# Calculated band gap and surface energy of films with (010) faces that contain fluorine

For 9 films with (010) faces that contain fluorine, the band gap and surface energy were calculated with PBEsol in GPAW, and the results are collected in the table.

| crystal | crystal structure | film | band gap (eV) | surface energy (J/m²) |
|---|---|---|---|---|
| MgCoF4(010) | Cmmm | 9.9 Å | 0.000 | 0.62 |
| CdCoF4(010) | Cmmm | 13.9 Å | 0.000 | 0.43 |
| ZrSiN2F2(010) | Fdd2 | 9.8 Å | 2.839 | 0.93 |
| BiF3(010) | Pnma | 3.6 Å | 4.210 | 0.29 |
| CaZnF4(010) | Cmmm | 10.6 Å | 4.278 | 0.50 |
| PbF2(010) | Pnma | 5.8 Å | 4.355 | 0.34 |
| CsSO2F(010) | Pnma | 6.3 Å | 4.406 | 0.16 |
| CsHClF(010) | Ima2 | 6.9 Å | 5.141 | 0.12 |
| SrF2(010) | Pnma | 3.8 Å | 6.931 | 0.42 |

As a rule, a higher surface energy goes with a smaller band gap, though the pattern is not strict. The trend does not hold everywhere. Compared with BiF3(010), SrF2(010) has a higher surface energy (0.42 J/m² against 0.29 J/m²), but its band gap is larger (6.931 eV against 4.210 eV).